Crystals of two elements: density of states near the Fermi level, density, formation energy and mean nearest-neighbour distance

In the following table, 12 crystals of two elements are compared by their density of states near the Fermi level, density, formation energy and mean nearest-neighbour distance. These values come from calculations with PBEsol in GPAW 26.7.0.

| crystal | DOS within 0.2 eV of the Fermi level (states/eV per atom) | density (g/cm³) | formation energy (eV/atom) | mean nearest-neighbour distance (Å) |
|---|---|---|---|---|
| Ga5Hg (P-6m2) | 0.355 | 7.994 | 0.0273 | 2.9399 |
| CoAs (wurtzite) | 0.907 | 7.762 | 0.0349 | 2.2831 |
| HfNb2 (cubic Laves) | 1.865 | 10.497 | 0.0485 | 2.8884 |
| SrZn5 (P6/mmm) | 0.374 | 6.471 | −0.1996 | 2.6969 |
| Sn6O (P-31m) | 0.541 | 7.373 | −0.1635 | 2.4578 |
| CuW2 (fluorite) | 0.852 | 14.992 | 1.1173 | 2.4939 |
| CaIn2 (P6_3/mmc) | 0.167 | 5.750 | −0.5058 | 2.9985 |
| PtW2 (fluorite) | 1.147 | 17.176 | 0.9272 | 2.6046 |
| NbP2 (I4/mmm) | 0.394 | 6.135 | −0.7266 | 2.6489 |
| NiGe (NiAs type) | 0.473 | 8.004 | −0.3410 | 2.4063 |
| HfSn (R-3m) | 0.731 | 11.412 | −0.2430 | 3.0644 |
| GaIn3 (Cmmm) | 0.390 | 7.325 | 0.0279 | 3.1264 |

When the crystals are compared, those with a higher density usually also show a higher density of states near the Fermi level, though there may be exceptions. An exception is Ga5Hg: its density is higher than that of NbP2 (7.994 g/cm³ against 6.135 g/cm³), yet its density of states near the Fermi level is lower (0.355 states/eV per atom against 0.394 states/eV per atom). Among these crystals, the density is highest for PtW2 (17.176 g/cm³) and lowest for CaIn2 (5.750 g/cm³).